## Table of longitudinal speed of sound, estimated Vickers hardness and elastic constant C33 for crystals that contain gallium

The table below gives calculated longitudinal speed of sound, estimated Vickers hardness and elastic constant C33 for 17 crystals that contain gallium, obtained with PET-MAD-S 1.6+D3(BJ) as implemented in UPET 0.3.1.

```
crystal      structure  longitudinal speed of sound (km/s)  estimated Vickers hardness (GPa)  C33 (GPa)
GaIn5P6          P-4m2                                4.90                               5.0       98.7
Al4GaSb5           R3m                                4.41                               4.0      100.0
AlGa3In3As7        R3m                                4.46                               4.9      124.7
AlGa4P5            I-4                                6.22                               7.5      126.4
Ga3In2As4P         R3m                                4.54                               5.2      130.3
Ga3SbAsP          P3m1                                4.74                               5.8      137.8
AlGa2As3          P3m1                                5.03                               6.1      139.0
Ga5SbAs2P2         R3m                                4.90                               6.1      142.6
Al3GaAs3P          R3m                                5.77                               6.3      146.3
Ga6As5P           P3m1                                4.92                               6.4      154.8
GaIn4N5            R3m                                5.75                               8.7      286.4
Al3GaPN3        P6_3mc                                8.82                              13.5      326.5
Al2GaBN4         I-42m                               10.02                              22.9      350.2
Al5GaN6           P31m                                9.77                              18.8      374.9
AlGa4N5            R3m                                7.89                              17.4      422.4
AlGa2N3           P3m1                                8.21                              17.8      428.5
GaBPN             P3m1                                8.39                              17.1      431.3
```

- GaBPN has the highest elastic constant C33 of all entries, at 431.3 GPa. At the other end is GaIn5P6, with 98.7 GPa.
- On the whole, elastic constant C33 and estimated Vickers hardness rise together: where the elastic constant C33 is higher, the estimated Vickers hardness tends to be higher as well.
- One counter-example is GaBPN, whose elastic constant C33 of 431.3 GPa is higher than the 350.2 GPa of Al2GaBN4. Even so, its estimated Vickers hardness is lower, at 17.1 GPa compared with 22.9 GPa.